The table lists 12 point defects in crystals that contain tantalum. For each, it gives the change in volume per atom and distance to the site's neighbours. All values were calculated with PBEsol in VASP.

```
crystal,crystal structure,defect,change in volume (%),mean distance to neighbours (Å)
Ta3AlC2,P6_3/mmc,16.7% Cd,1.051,3.00
Ta2Nb2AsP3,Pmm2,16.7% Si,0.793,2.55
Ta2O5,Cmmm,"W-doped, cell of 28 atoms",-0.613,1.95
TaNbN2,Pmm2,25% C,1.248,2.22
Ta4NbN5,Amm2,10% O,0.225,2.23
Ta3Nb2C5,C2/m,16.7% W,-0.713,2.20
LiTaS2,P6_3/mmc,"Na-doped, cell of 32 atoms",2.105,2.63
TaN,WC type,5.56% O,0.087,2.24
TaBe2,cubic Laves,"Cu-doped, cell of 24 atoms",-2.773,2.70
TaAlOs2,Heusler,"Zn-doped, cell of 32 atoms",0.017,2.69
TaAs2,C2/m,12.5% Ge,-0.130,2.69
La2TaNbO8,P2,"Lu-doped, cell of 24 atoms",-3.304,2.38
```

The top value of the change in volume per atom belongs to Na-doped LiTaS2: 2.105 %. The bottom value belongs to Lu-doped La2TaNbO8: -3.304 %. Compare the distance to the site's neighbours with the change in volume per atom. No clear pattern appears. A similar distance to the site's neighbours does not mean a similar change in volume per atom. Cu-doped TaBe2 has 2.70 Å and Zn-doped TaAlOs2 has 2.69 Å. Yet their change in volume per atom values are -2.773 % and 0.017 %.